The table below lists the mean nearest-neighbour distance, density and Fermi velocity of 7 crystals that contain lithium, calculated with PBEsol in CP2K.

| crystal | mean nearest-neighbour distance (Å) | density (g/cm³) | mean Fermi velocity (×10⁵ m/s) |
|---|---|---|---|
| LiSc (CsCl type) | 2.999 | 2.08 | 2.504 |
| Li2MgCd (F-43m) | 2.903 | 3.32 | 9.441 |
| LiInSn (half-Heusler) | 2.818 | 5.79 | 11.569 |
| LiAu (I4_1/amd) | 2.733 | 10.85 | 7.958 |
| LiAu (CsCl type) | 2.644 | 11.90 | 8.459 |
| Li2AlPd (F-43m) | 2.623 | 4.40 | 8.492 |
| LiInTeO (Pmm2) | 2.292 | 5.17 | 4.828 |

In this table, the density and the Fermi velocity show no clear relation to each other.